The table lists the formation energy and density of states near the Fermi level of 11 crystals of three elements, calculated with BLYP in Quantum ESPRESSO. The mean atomic mass in the table is not a calculated result but follows directly from the formula.

| crystal | structure | formation energy (eV/atom) | DOS within 0.2 eV of the Fermi level (states/eV per atom) | mean atomic mass (u) |
|---|---|---|---|---|
| CaOsS3 | cubic perovskite | -0.39 | 0.880 | 65 |
| V2GeC | P6_3/mmc | -0.47 | 0.696 | 47 |
| Ti2PtSi2 | P4/mbm | -0.71 | 0.694 | 69 |
| HfNbO4 | P-4m2 | -3.00 | 0.691 | 56 |
| Li2TiAl | Heusler | 0.00 | 0.642 | 22 |
| Ti2IrSi2 | P4/mbm | -0.74 | 0.568 | 69 |
| Ta3NbC4 | Cmmm | -0.66 | 0.350 | 85 |
| TiTa3C4 | Cmmm | -0.78 | 0.340 | 80 |
| ZrHf4N5 | R-3m | -1.66 | 0.329 | 88 |
| Ta3AlC4 | Cmmm | -0.46 | 0.301 | 77 |
| NbAlRu2 | Heusler | -0.66 | 0.068 | 81 |

The highest density of states near the Fermi level belongs to CaOsS3, at 0.880 states/eV per atom, while NbAlRu2 has the lowest, at 0.068 states/eV per atom. Crystals with a higher mean atomic mass mostly have a lower density of states near the Fermi level. An exception is CaOsS3, whose mean atomic mass of 65 u is higher than that of Li2TiAl (22 u), while its density of states near the Fermi level, 0.880 states/eV per atom, is higher than that of Li2TiAl, 0.642 states/eV per atom. On average, the density of states near the Fermi level is 0.330 states/eV per atom for the 3 crystals that contain tantalum and 0.571 states/eV per atom for the rest.